**Computed gap between filled and empty levels and maximum atomic spin moment of selected point defects in crystals that contain silicon**

I calculated the gap between filled and empty levels and maximum atomic spin moment for 9 point defects in crystals that contain silicon with PBE0, using the unnamed code, and list the results below. All structures used here had first been relaxed with r2SCAN.

| crystal | crystal structure | defect | gap between filled and empty levels (eV) | max. spin moment of an atom (μB) |
|---|---|---|---|---|
| HfSi4C5 | I-4 | B-doped, cell of 40 atoms | 0.000 | 0.19 |
| MgSiO3 | R3c | Mg vacancy, cell of 39 atoms | 0.905 | 0.30 |
| ScInSi2O7 | C2 | Cd-doped, cell of 44 atoms | 1.089 | 0.20 |
| SiGeO4 | C2 | 12.5% Al | 1.444 | 0.31 |
| MnSiN2 | Pna2_1 | Sb-doped, cell of 32 atoms | 1.720 | 4.03 |
| Ge2SiN4 | Cc | Si vacancy, cell of 27 atoms | 2.371 | 0.58 |
| YScSi2O7 | C2 | Bi-doped, cell of 33 atoms | 2.612 | 0.37 |
| Y2Si2O7 | P2_1/m | Zr-doped, cell of 44 atoms | 2.855 | 0.44 |
| K2SiF6 | Fm-3m | F vacancy, cell of 35 atoms | 3.620 | 0.09 |

I see no clear relation between maximum atomic spin moment and gap between filled and empty levels in this table. I find the largest value of gap between filled and empty levels for the F vacancy in K2SiF6, 3.620 eV, and the smallest for B-doped HfSi4C5, 0.000 eV.